**A table of films that contain bismuth with density of states near the Fermi level and work function**

So we have 6 films that contain bismuth. For each, the table shows the density of states near the Fermi level and work function, calculated with PBE+D3(BJ). The code was GPAW. Structures first, then these numbers. The structures were relaxed with PBEsol.

| crystal | crystal structure | film | DOS within 0.2 eV of the Fermi level (states/eV per atom) | work function (eV) |
|---|---|---|---|---|
| CuBi(10-10) | NiAs type | 15.0 Å | 0.3 | 3.984 |
| InBi(10-10) | NiAs type | 7.2 Å | 0.5 | 4.113 |
| CdSnBiSb(11-20) | R3m | 7.0 Å | 0.5 | 4.402 |
| ZnSnBi2(11-20) | R3m | 6.9 Å | 0.6 | 4.301 |
| AlInBi2(010) | Amm2 | 9.1 Å | 0.6 | 4.168 |
| NaBi3(0001) | P6_3/mmc | 11.2 Å | 0.7 | 3.629 |

For the work function, the two ends are CdSnBiSb(11-20) at 4.402 eV and NaBi3(0001) at 3.629 eV. Sort by the density of states near the Fermi level and look at the work function. It jumps around. No clear relation.